# Band gaps for a set of crystals of space group P-3m1 that contain oxygen

This table gives calculated values of the band gaps for 12 crystals of space group P-3m1 that contain oxygen. The calculations used r2SCAN+rVV10 as implemented in VASP. The crystal structures had been relaxed with r2SCAN before these calculations. Unlike the other columns, the mean atomic mass is not calculated but taken from the formula of each crystal.

| crystal | band gap (eV) | mean atomic mass (u) |
|---|---|---|
| Mg2ZnO3 | 2.756 | 27.0 |
| Hf2TiO6 | 2.206 | 55.6 |
| GaTlAg2O4 | 0.000 | 69.2 |
| La2LuAl3O9 | 3.832 | 45.2 |
| Ba3MgNb2O9 | 3.253 | 51.1 |
| LaScAl2O6 | 3.974 | 33.4 |
| Ca2SiO4 | 4.860 | 24.6 |
| Hf2SnO6 | 3.182 | 63.5 |
| ScAl2GaO6 | 4.101 | 26.5 |
| ZrHf2O6 | 4.040 | 60.5 |
| La2Al3BiO9 | 3.397 | 47.4 |
| Hf2NbO6 | 0.000 | 60.7 |

Although their mean atomic mass is almost identical, at 60.5 u for ZrHf2O6 and 60.7 u for Hf2NbO6, the two differ clearly in band gap, with 4.040 eV and 0.000 eV. There is a tendency for the band gap to be smaller where the mean atomic mass is higher. One counterexample is ZrHf2O6, whose mean atomic mass of 60.5 u is higher than that of Mg2ZnO3 (27.0 u), although its band gap, 4.040 eV, is larger than the 2.756 eV of Mg2ZnO3.